# Table of ionisation energy and minimum direct gap for films that contain tellurium

Below are the ionisation energy and minimum direct gap of 16 films that contain tellurium. All values were calculated with PBEsol in VASP.

```
crystal           crystal structure                    film  ionisation energy (eV)  minimum direct gap (eV)
Cs2TeCl6(111)                 Fm-3m                  12.1 Å                   6.061                      2.8
AlAgTe2(11-20)                 P3m1                   4.4 Å                   5.602                      2.4
MgZnTe2(11-20)                 P3m1                  11.0 Å                   5.531                      2.1
HgPbTeS(11-20)                  R3m                   4.8 Å                   5.202                      1.8
Zn2TeS(10-10)                     –   7 Å, S at the surface                   5.843                      1.8
CdHg2Te3(11-20)                P3m1                   4.6 Å                   5.123                      1.5
In4Te3O3(010)                    Cm                   4.2 Å                   5.653                      1.5
Cs2TeI6(111)                  Fm-3m                  13.4 Å                   5.677                      1.4
HgZnTe2(11-20)                 P3m1                   8.9 Å                   5.217                      1.3
ZnCdHgTe3(010)                 Imm2                   9.0 Å                   5.071                      1.1
BaTe3(100)                  P-42_1m                  11.9 Å                   4.944                      1.0
BiAsTeO2(101)                     –  8 Å, As at the surface                   5.329                      0.8
ScGe2SbTe5(010)                  Cm                  11.9 Å                   4.744                      0.8
GeSn2Te2S(11-20)               P3m1                   8.4 Å                   4.639                      0.8
PbTe(110)                 rock salt                  18.2 Å                   4.721                      0.7
Hg6Te5Se(010)                    Cm                   6.8 Å                   4.959                      0.7
```

A larger minimum direct gap tended to go with a higher ionisation energy. HgPbTeS(11-20) and Cs2TeI6(111) went against this. HgPbTeS(11-20) had the larger minimum direct gap, 1.8 eV against 1.4 eV, but its ionisation energy, 5.202 eV, was lower than the 5.677 eV of Cs2TeI6(111). At the top of the range in ionisation energy stood Cs2TeCl6(111) with 6.061 eV, and at the bottom GeSn2Te2S(11-20) with 4.639 eV.